Listed below are 14 crystals that contain silver together with their formation energy, mean nearest-neighbour distance and density of states near the Fermi level, as calculated in the unnamed plane-wave code at the PBE level.

```
crystal              formation energy (eV/atom)  mean nearest-neighbour distance (Å)  DOS within 0.2 eV of the Fermi level (states/eV per atom)
AlCu3Ag3Sn (Pm)                           0.003                               2.6961                                                      0.289
Zn3Ag3Pb2 (Pmm2)                          0.068                               2.8241                                                      0.343
Ag3Sb (Pmmn)                              0.027                               2.9810                                                      0.252
Ni3Ag3Sn2 (P-4m2)                         0.016                               2.7103                                                      0.570
Cu3Ag3Sn2 (P4mm)                          0.081                               2.7758                                                      0.298
CuAgSn8 (C222)                            0.026                               2.8170                                                      0.444
MnAg2Sn (Heusler)                         0.164                               2.9013                                                      0.338
NiAgSnSb (Pmn2_1)                         0.010                               2.6750                                                      0.527
CoAgSi2 (Pmn2_1)                          0.018                               2.3483                                                      0.402
In2CuAg4Pd (Pmm2)                        −0.094                               2.8440                                                      0.327
Ag6SnBi (Pmm2)                            0.012                               2.9736                                                      0.262
Ag3Sn4 (Amm2)                             0.065                               3.0093                                                      0.389
NaSc2AgTe4 (P4/mmm)                      −0.824                               2.9716                                                      0.268
In4Ag (I4/mmm)                            0.007                               3.1744                                                      0.396
```

Across the table, the density of states near the Fermi level does not follow the formation energy in any clear way.